**Debye temperature, elastic constant C44 and volume per atom: results for crystals of two elements**

This table holds Debye temperature, elastic constant C44 and volume per atom for 10 crystals of two elements. The calculations used PET-OMat-S as implemented in UPET.

```
crystal            elastic Debye temperature (K)  C44 (GPa)  volume per atom (Å³)
YIn3 (Cu3Au type)                          181.1      22.02                 25.32
AgSe3 (Im-3m)                              188.2       9.71                 21.47
CuPt7 (Fm-3m)                              227.7      72.56                 15.17
Y4Se3 (R-3m)                               270.9      45.44                 25.87
Zn6Mo (Fm-3m)                              358.2      67.15                 16.42
Pd2Ir7 (P-31m)                             368.8     129.02                 14.65
PtRu4 (P-3m1)                              387.8      63.20                 14.15
CeO2 (fluorite)                            444.4      48.95                 13.59
Nb5C6 (P6_3/mcm)                           622.2     116.64                 12.19
VC (rock salt)                             960.7     199.55                  9.01
```

The volume per atom and the elastic constant C44 mostly run against each other: a larger volume per atom usually means a lower elastic constant C44. CuPt7 is an exception. Its volume per atom is larger than that of CeO2 (15.17 Å³ against 13.59 Å³), but its elastic constant C44 is higher (72.56 GPa against 48.95 GPa). VC has the highest elastic constant C44, at 199.55 GPa. AgSe3 has the lowest elastic constant C44, at 9.71 GPa.